For 7 crystals of space group R-3m, the Fermi velocity and density of states near the Fermi level were calculated with vdW-DF-cx, using SIESTA, and the results are collected in the table. Before these calculations, the crystal structures had been relaxed with PBE. Mean atomic masses were worked out from the formulas and do not depend on the method of calculation.

```json
[
  {"crystal": "CoRh", "mean Fermi velocity (×10⁵ m/s)": 3.429, "DOS within 0.2 eV of the Fermi level (states/eV per atom)": 1.553, "mean atomic mass (u)": 81},
  {"crystal": "TaWB2", "mean Fermi velocity (×10⁵ m/s)": 5.161, "DOS within 0.2 eV of the Fermi level (states/eV per atom)": 0.345, "mean atomic mass (u)": 97},
  {"crystal": "TaNbC2", "mean Fermi velocity (×10⁵ m/s)": 7.467, "DOS within 0.2 eV of the Fermi level (states/eV per atom)": 0.345, "mean atomic mass (u)": 74},
  {"crystal": "Al2H", "mean Fermi velocity (×10⁵ m/s)": 12.184, "DOS within 0.2 eV of the Fermi level (states/eV per atom)": 0.301, "mean atomic mass (u)": 18},
  {"crystal": "TaMoB2", "mean Fermi velocity (×10⁵ m/s)": 5.254, "DOS within 0.2 eV of the Fermi level (states/eV per atom)": 0.326, "mean atomic mass (u)": 75},
  {"crystal": "TaNbB2", "mean Fermi velocity (×10⁵ m/s)": 5.999, "DOS within 0.2 eV of the Fermi level (states/eV per atom)": 0.200, "mean atomic mass (u)": 74},
  {"crystal": "TiTaB2", "mean Fermi velocity (×10⁵ m/s)": 6.549, "DOS within 0.2 eV of the Fermi level (states/eV per atom)": 0.367, "mean atomic mass (u)": 63}
]
```

In the Fermi velocity column, the top value is found for Al2H and the bottom value for CoRh, 12.184 ×10⁵ m/s and 3.429 ×10⁵ m/s respectively. As a rule, where the Fermi velocity is higher, the mean atomic mass is lower. The tendency does not hold for TaWB2 compared with CoRh. With 5.161 ×10⁵ m/s its Fermi velocity is higher than the 3.429 ×10⁵ m/s of CoRh, while its mean atomic mass of 97 u is higher than 81 u.